The table lists the mean nearest-neighbour distance and work function of 10 films with (10-10) faces that contain nickel, calculated with PBE in GPAW 26.7.0.

```
crystal           crystal structure                     film  mean nearest-neighbour distance (Å)  work function (eV)
NiRu2(10-10)                      –   7 Å, Ni at the surface                                 2.55                 4.9
NiAs(10-10)               NiAs type                   12.6 Å                                 2.41                 4.9
CoNiTe4(10-10)                P-3m1                   13.3 Å                                 2.51                 4.9
Fe4Ni3Ru2(10-10)                  –  10 Å, Ru at the surface                                 2.44                 4.7
NiCu(10-10)                    R-3m                    5.8 Å                                 2.45                 4.7
Ni2Ge3(10-10)                 P-3m1                    3.5 Å                                 2.33                 4.6
Al2Ni(10-10)                      –   7 Å, Ni at the surface                                 2.51                 4.5
Fe2Ni(10-10)                  P-3m1                   10.5 Å                                 2.40                 4.2
NiPdBi2(10-10)                P-3m1                   11.0 Å                                 2.70                 4.2
Mn2Fe4Ni3(10-10)                  –  10 Å, Mn at the surface                                 2.46                 3.9
```

We split the table: the 3 crystals that contain iron average 4.3 eV in work function, the others 4.7 eV. The mean nearest-neighbour distance and the work function show no clear relation in this table.